## Computed electron affinity and minimum direct gap for films with (100) faces that contain selenium

Here you'll find 14 films with (100) faces that contain selenium. For each, the electron affinity and minimum direct gap were calculated with HSE06 in the unnamed code.

```
crystal             crystal structure    film  electron affinity (eV)  minimum direct gap (eV)
Mg2ZnCdSe4(100)                 I-42m   8.9 Å                     5.3                      1.2
In2CuAgTe2Se2(100)                 C2  12.2 Å                     4.2                      1.4
Cu2GeSe2S(100)                 Cmc2_1  17.3 Å                     4.1                      1.4
CdHg2Se2S(100)                 Cmc2_1   6.4 Å                     4.1                      2.3
Mg2Zn2HgSe5(100)                I-4m2   6.2 Å                     3.7                      2.3
CdSn4Se5(100)                    I4/m   9.3 Å                     3.6                      1.5
Pb7Se2S5(100)                    C2/m   8.2 Å                     3.4                      1.8
Cd4HgTe4Se(100)                  Imm2   4.5 Å                     3.3                      2.5
MgSn2Pb2Se5(100)                 Imm2   8.3 Å                     3.2                      1.6
Ba2HfSe4(100)                  I4/mmm  10.2 Å                     3.0                      2.2
Zn4BeTe2Se3(100)                 Imm2   4.0 Å                     2.9                      3.0
Mg2ZnSe2S(100)                 Cmc2_1   6.2 Å                     2.9                      3.5
BaAgSeF(100)                   P4/nmm   4.3 Å                     2.7                      2.1
Sr5TeSe4(100)                    I4/m  19.9 Å                     2.1                      2.9
```

The electron affinity ranges from 2.1 eV for Sr5TeSe4(100) up to 5.3 eV for Mg2ZnCdSe4(100). There is a general tendency here: the minimum direct gap is mostly smaller where the electron affinity is larger.

CdHg2Se2S(100) and MgSn2Pb2Se5(100) go against the trend. With 4.1 eV against 3.2 eV, CdHg2Se2S(100) has the larger electron affinity, yet its minimum direct gap of 2.3 eV is larger than the 1.6 eV of MgSn2Pb2Se5(100). The 4 crystals that contain cadmium have a mean electron affinity of 4.1 eV, the others one of 3.2 eV.